This page collects the calculated elastic constant C33 and isotopically pure lattice thermal conductivity at 300 K of 9 crystals that contain indium, obtained with PBEsol in VASP 6.6.1.

| crystal | C33 (GPa) | lattice thermal conductivity at 300 K, single isotopes (W/(m K)) |
|---|---|---|
| KInTe2 (I4/mcm) | 53.5 | 1 |
| Ga2InBi2As (I-4m2) | 65.0 | 2 |
| AlInO3 (R32) | 293.6 | 9 |
| Ga2InSb2As (I-4m2) | 78.7 | 9 |
| AlIn2As3 (I-4m2) | 85.5 | 15 |
| Al2InAs3 (I-4m2) | 95.0 | 19 |
| AlIn2SbP2 (P3m1) | 115.9 | 29 |
| AlInAsP (P3m1) | 140.2 | 30 |
| InBSbP (P3m1) | 205.6 | 33 |

Elastic constant C33 and isotopically pure lattice thermal conductivity at 300 K mostly rise together: a higher elastic constant C33 usually means a higher isotopically pure lattice thermal conductivity at 300 K. Not all crystals follow this. AlInO3 has a higher elastic constant C33 than AlIn2SbP2 (293.6 GPa against 115.9 GPa) but a lower isotopically pure lattice thermal conductivity at 300 K (9 W/(m K) against 29 W/(m K)).